I calculated the Young's modulus, bulk modulus and volume per atom of 9 crystals that contain cobalt with MACE-MPA-0, using MACE 0.3.16, and the values are collected below. The mean atomic mass is not a calculated result but follows from the formula.

<table>
<tr><th>crystal</th><th>structure</th><th>mean atomic mass (u)</th><th>Young's modulus (GPa)</th><th>bulk modulus (GPa)</th><th>volume per atom (Å³)</th></tr>
<tr><td>Zr3Co2WSi3</td><td>Amm2</td><td>73.29</td><td>226</td><td>190.9</td><td>15.50</td></tr>
<tr><td>V3Co2RuSi3</td><td>Imm2</td><td>50.67</td><td>88</td><td>137.3</td><td>14.40</td></tr>
<tr><td>Co3PdGe4</td><td>C2/m</td><td>71.72</td><td>165</td><td>151.4</td><td>13.91</td></tr>
<tr><td>Ti2Al6Co2NiCu</td><td>Pmm2</td><td>41.48</td><td>169</td><td>147.2</td><td>13.63</td></tr>
<tr><td>FeCoNi4Pt6</td><td>I4/mmm</td><td>126.67</td><td>227</td><td>213.9</td><td>13.57</td></tr>
<tr><td>Co2Ir</td><td>C2/c</td><td>103.36</td><td>316</td><td>238.6</td><td>12.19</td></tr>
<tr><td>Ta2NbCo9</td><td>P4/mmm</td><td>82.10</td><td>297</td><td>238.7</td><td>12.18</td></tr>
<tr><td>CoCu</td><td>R-3m</td><td>61.24</td><td>201</td><td>175.0</td><td>11.45</td></tr>
<tr><td>FeCoNi2</td><td>I-4m2</td><td>58.04</td><td>242</td><td>192.6</td><td>11.22</td></tr>
</table>

Of all entries, Co2Ir shows the highest Young's modulus, at 316 GPa, while the lowest Young's modulus belongs to V3Co2RuSi3, at 88 GPa. As a tendency, I see a higher Young's modulus in the crystals whose bulk modulus is higher. This does not hold for Co3PdGe4 and Ti2Al6Co2NiCu. With 151.4 GPa against 147.2 GPa, Co3PdGe4 has the higher bulk modulus, yet its Young's modulus is lower: 165 GPa against 169 GPa.